Crystals of three elements: calculated minimum direct gap and volume per atom

I calculated minimum direct gap and volume per atom for 13 crystals of three elements with revPBE, using SIESTA 5.4.2. The results are collected in the table below.

```
crystal         structure  minimum direct gap (eV)  volume per atom (Å³)
TiSi3O8              P2/m                     1.18                  8.83
Si5GeN8               I-4                     3.57                 10.22
CaTiO3               Pnma                     2.37                 11.63
PbTiO3   cubic perovskite                     1.70                 12.79
Sc3GaN4             P-43m                     1.96                 14.22
CaCrO4           I4_1/amd                     2.33                 14.72
WMoO6                Amm2                     1.49                 14.81
PbZrO3   cubic perovskite                     2.47                 14.98
BaZrO3   cubic perovskite                     3.36                 15.37
ZnBeSe2              P3m1                     2.24                 21.44
CsAgF2               R-3m                     2.29                 21.48
Ga6AsP5              P3m1                     0.94                 22.12
HfGeO4             P6_3mc                     4.64                 26.38
```

Of all the crystals, HfGeO4 has the largest volume per atom, at 26.38 Å³, and TiSi3O8 has the smallest, at 8.83 Å³. The minimum direct gap and the volume per atom do not appear to be related in any clear way here. Volumes from revPBE usually come out slightly larger than measured, which makes the densities slightly too low.